Crystals of space group P6_3/mmc: volume per atom and density

The table lists the volume per atom and density of 11 crystals of space group P6_3/mmc, calculated with PBE in CP2K. Unlike the other columns, the mean atomic mass is not a result of the calculations but of the formula.

| crystal | mean atomic mass (u) | volume per atom (Å³) | density (g/cm³) |
|---|---|---|---|
| ScOs2 | 141.81 | 16.61 | 14.18 |
| Ta2InC | 122.18 | 15.70 | 12.92 |
| TaC | 96.48 | 13.02 | 12.31 |
| WN2 | 70.62 | 9.58 | 12.24 |
| Hf2InC | 120.95 | 17.67 | 11.37 |
| Mo2AlC | 57.72 | 13.35 | 7.18 |
| ScBiO3 | 60.39 | 15.82 | 6.34 |
| MgSn3 | 95.11 | 26.93 | 5.86 |
| CaIn2As2 | 83.91 | 27.96 | 4.98 |
| AlCuO2 | 30.63 | 10.28 | 4.95 |
| LiNbCl3 | 41.24 | 28.96 | 2.36 |

Density: maximum 14.18 g/cm³ (ScOs2), minimum 2.36 g/cm³ (LiNbCl3). In most cases, the crystal with the higher density also has the higher mean atomic mass. Mo2AlC and CaIn2As2 go against this. Mo2AlC has the higher density (7.18 g/cm³ against 4.98 g/cm³), yet its mean atomic mass is lower: 57.72 u against 83.91 u. Volume per atom: 27.96 Å³ for CaIn2As2, 13.35 Å³ for Mo2AlC. Since density equals mean atomic mass over volume per atom, the larger volume of CaIn2As2 makes it less dense than Mo2AlC despite its heavier atoms. The 4 crystals that contain carbon have a mean density of 10.95 g/cm³, the others one of 7.27 g/cm³. The density of CaIn2As2, 4.98 g/cm³, is close to that of AlCuO2, 4.95 g/cm³. Their mean atomic masses, 83.91 u and 30.63 u, are not. PBE: volumes usually slightly too large, densities slightly too low.